### A table of calculated mean nearest-neighbour distance, density and band gap for crystals that contain lanthanum

We calculated the mean nearest-neighbour distance, density and band gap of 9 crystals that contain lanthanum with r2SCAN, using VASP, and collected the results in the table below.

```
crystal             mean nearest-neighbour distance (Å)  density (g/cm³)  band gap (eV)
La2BiO2 (I4/mmm)                                 2.6392            7.301            0.0
La9Pd2Pt4 (P1)                                   3.0023            8.868            0.0
La2HfTe2N2 (P-6m2)                               2.5852            7.533            0.0
LaRuSi (P4/nmm)                                  2.6487            6.876            0.0
La2AlCu3O6 (C2/m)                                1.9298            5.490            2.3
LaTa2AlO8 (C2)                                   1.9233            6.952            3.9
CsLaBi2O7 (P4/mmm)                               2.2332            6.910            0.0
LaAl2BiO6 (Fm-3m)                                2.0416            7.709            2.7
LaYAl2O6 (P-3m1)                                 1.9436            4.978            4.2
```

The mean nearest-neighbour distance ranged from 1.9233 Å for LaTa2AlO8 to 3.0023 Å for La9Pd2Pt4. Across the table, the mean nearest-neighbour distance mostly decreased where the band gap increased. Against this tendency, the band gap of LaAl2BiO6 (2.7 eV) exceeded that of La2AlCu3O6 (2.3 eV), while the mean nearest-neighbour distance of LaAl2BiO6, at 2.0416 Å, was larger than that of La2AlCu3O6, at 1.9298 Å.